## Fermi velocity, density of states near the Fermi level and lattice parameter a for crystals of the CdI2 type

For 8 crystals of the CdI2 type we ran BEEF-vdW calculations in VASP. The table shows the resulting Fermi velocity, density of states near the Fermi level and lattice parameter a. The mean atomic mass does not come out of the calculations but follows from the chemical formula.

| crystal | mean Fermi velocity (×10⁵ m/s) | mean atomic mass (u) | DOS within 0.2 eV of the Fermi level (states/eV per atom) | a (Å) |
|---|---|---|---|---|
| Ti2N | 2.056 | 36.6 | 1.07 | 3.000 |
| Zr2N | 2.492 | 65.5 | 1.02 | 3.289 |
| Ni2Pt | 2.772 | 104.2 | 1.59 | 2.678 |
| CoNi2 | 2.917 | 58.8 | 1.26 | 2.495 |
| Hf2N | 3.028 | 123.7 | 0.78 | 3.232 |
| Cu2Rh | 3.524 | 76.7 | 0.90 | 2.666 |
| SiTe2 | 5.133 | 94.4 | 0.47 | 3.815 |
| Se2C | 5.703 | 56.7 | 0.63 | 3.124 |

Crystals with a higher density of states near the Fermi level tend to have a smaller lattice parameter a, though not in every case. Compare Ti2N with Cu2Rh: Ti2N has a higher density of states near the Fermi level (1.07 states/eV per atom versus 0.90 states/eV per atom), and still its lattice parameter a of 3.000 Å is larger than the 2.666 Å of Cu2Rh. We see the same kind of exception with Zr2N and Se2C. With 1.02 states/eV per atom, Zr2N has a higher density of states near the Fermi level than Se2C at 0.63 states/eV per atom, but Zr2N has a lattice parameter a of 3.289 Å, which is larger than the 3.124 Å found for Se2C. Here the lattice parameter a goes up at some steps and down at others as one element moves down its group: Ti2N 3.000 Å, Zr2N 3.289 Å, Hf2N 3.232 Å. Among these crystals, SiTe2 has the largest lattice parameter a (3.815 Å) and CoNi2 the smallest (2.495 Å).